Calculated band gaps of crystals of space group P-3m1

Calculations with HSE06 in PySCF were carried out for 9 crystals of space group P-3m1, and the resulting band gaps are tabulated below. The calculations were performed on structures previously relaxed with PBEsol. The mean atomic mass is included for reference. It is fixed by the formula and does not come from the calculations.

| crystal | band gap (eV) | mean atomic mass (u) |
|---|---|---|
| Al2GaN3 | 4.064 | 27.62 |
| Sc2GaN3 | 1.882 | 33.61 |
| LiGaS2 | 2.301 | 35.20 |
| Si3Ge | 0.971 | 39.22 |
| ScInAg2O4 | 1.734 | 54.94 |
| KTlCl2 | 4.514 | 78.59 |
| KTlBr2 | 3.964 | 100.82 |
| Ge2SnTe3 | 0.224 | 107.80 |
| KTlI2 | 3.508 | 124.32 |

Of the crystals listed, KTlCl2 has the largest band gap (4.514 eV), while Ge2SnTe3 has the smallest band gap (0.224 eV). The band gap and the mean atomic mass appear to vary independently of each other in this set. Averaged over the 3 crystals that contain potassium, the band gap comes to 3.995 eV, against 1.863 eV for the crystals that do not. The series KTlCl2 4.514 eV, KTlBr2 3.964 eV, KTlI2 3.508 eV may be considered. A single element is replaced by the next one down its group each time, and the band gap is found to decrease at every step.